Using VASP at the PBE+D3(BJ) level, we obtain the mean nearest-neighbour distance and minimum direct gap for 8 single layers. The table below summarizes them.

| crystal | mean nearest-neighbour distance (Å) | minimum direct gap (eV) |
|---|---|---|
| TiSnF8 | 1.89 | 3.900 |
| CdF2 | 2.28 | 3.837 |
| Mg4I5Br3 | 2.78 | 3.705 |
| SrBi2O4 | 2.15 | 3.128 |
| GaTlTeSe | 2.66 | 1.329 |
| Bi3SbTe6 | 3.06 | 1.185 |
| InSbTeSe2 | 2.85 | 1.127 |
| BiAsTe2Se | 2.91 | 0.952 |

A larger minimum direct gap tends to go with a smaller mean nearest-neighbour distance in this table. CdF2 and SrBi2O4 depart from the trend. With a minimum direct gap of 3.837 eV, CdF2 exceeds SrBi2O4 (3.128 eV), yet the mean nearest-neighbour distance of CdF2, 2.28 Å, is larger than that of SrBi2O4, 2.15 Å.